Mean nearest-neighbour distance, density of states near the Fermi level and density of crystals of two elements

The following table gathers 8 crystals of two elements, together with their mean nearest-neighbour distance, density of states near the Fermi level and density as calculated at the MS-B86bl level in VASP 6.6.1. The mean atomic mass in the table is not a result of the calculations, since it follows directly from the chemical formula.

| crystal | mean nearest-neighbour distance (Å) | DOS within 0.2 eV of the Fermi level (states/eV per atom) | mean atomic mass (u) | density (g/cm³) |
|---|---|---|---|---|
| AgAu (R-3m) | 2.8861 | 0.272 | 152.4 | 14.8 |
| AuPt (R-3m) | 2.8048 | 0.610 | 196.0 | 20.5 |
| TiPd7 (Fm-3m) | 2.7529 | 1.102 | 99.1 | 11.2 |
| TiW (Fd-3m) | 2.7490 | 1.487 | 115.9 | 12.0 |
| NbFe3 (Cu3Au type) | 2.5830 | 0.655 | 65.1 | 8.9 |
| Al2Ir (P-62m) | 2.5804 | 0.251 | 82.1 | 9.4 |
| WAs2 (C2/m) | 2.5413 | 0.367 | 111.2 | 11.0 |
| VCo3 (Cu3Au type) | 2.4600 | 0.588 | 56.9 | 9.0 |

- Of all the crystals here, AuPt has the highest density (20.5 g/cm³), while NbFe3 has the lowest (8.9 g/cm³).
- As a rule, though not without exceptions, the crystals whose density is higher are also those whose mean atomic mass is higher.
- Contrary to this tendency, TiPd7 has a higher density than WAs2 (11.2 g/cm³ against 11.0 g/cm³), while its mean atomic mass is lower (99.1 u against 111.2 u).
- The density of a crystal follows directly from two numbers: the mean atomic mass and the volume per atom. Their quotient, taken in u per Å³ and multiplied by 1.6605, is the density in g/cm³.